Table of volume per atom, shear modulus, bulk modulus and minimum optical phonon frequency for crystals of space group Pmc2_1

The table lists 11 crystals of space group Pmc2_1 with their volume per atom, shear modulus, bulk modulus and minimum optical phonon frequency. All values were calculated with SevenNet-l3i5 in SevenNet.

```
crystal,volume per atom (Å³),shear modulus (GPa),bulk modulus (GPa),min. optical phonon at Γ (cm⁻¹)
Ni3IrSi4,12.9,50,173.3,67.0
Cu2IBr,25.7,11,38.6,30.4
YGaN2,14.9,32,131.9,87.1
ZnCuSe2,22.1,13,64.2,47.4
ZnCuTe2,27.4,9,44.8,21.4
ZrTiSi2,16.6,76,142.9,134.5
ScTaSiGe,17.0,52,149.2,92.2
CoPtGe2,14.9,38,142.2,55.8
YVSi2,17.9,42,99.6,99.0
CoNiSiGe,12.7,44,166.8,127.0
NaInSnO4,13.1,48,80.7,64.8
```

The largest value of the shear modulus is 76 GPa, for ZrTiSi2. The smallest is 9 GPa, for ZnCuTe2. The bulk modulus and the shear modulus tend to rise together. Where the bulk modulus is higher, the shear modulus is mostly higher too. Against the trend, the shear modulus of CoPtGe2 is lower than that of NaInSnO4, at 38 GPa against 48 GPa. This holds although the bulk modulus of CoPtGe2 is higher, at 142.2 GPa against 80.7 GPa.